Change in volume per atom and distance to the site's neighbours results for point defects in crystals that contain zinc

This record gives calculated change in volume per atom and distance to the site's neighbours for 10 point defects in crystals that contain zinc. The calculations were run in MACE with MACE-MPA-0.

```
crystal	crystal structure	defect	change in volume (%)	mean distance to neighbours (Å)
ZnAu	CsCl type	Al-doped, cell of 32 atoms	0.1	2.722
MgZnO2	P3m1	11.1% Al	-0.1	1.811
Mg2Zn5O7	R3m	In-doped, cell of 42 atoms	1.8	2.095
LaZn2AlAs	P4/nmm	25% Cd	3.7	2.709
Zn11Co2	I-43m	Ni-doped, cell of 26 atoms	-1.1	2.685
ZnSnSb2	I-42d	S-doped, cell of 32 atoms	-1.6	2.583
Zn5In	R32	Ga-doped, cell of 24 atoms	1.2	2.846
Zn2Cd2SeS3	P3m1	16.7% P	0.0	2.496
MgZn2O3	Cm	12.5% Ga	0.8	1.904
Mg3ZnO4	Pm-3m	S-doped, cell of 32 atoms	4.6	2.326
```

The largest change in volume per atom in the table belonged to S-doped Mg3ZnO4, at 4.6 %, and the smallest to S-doped ZnSnSb2, at −1.6 %. Sorting the entries by change in volume per atom did not bring any order into the distance to the site's neighbours.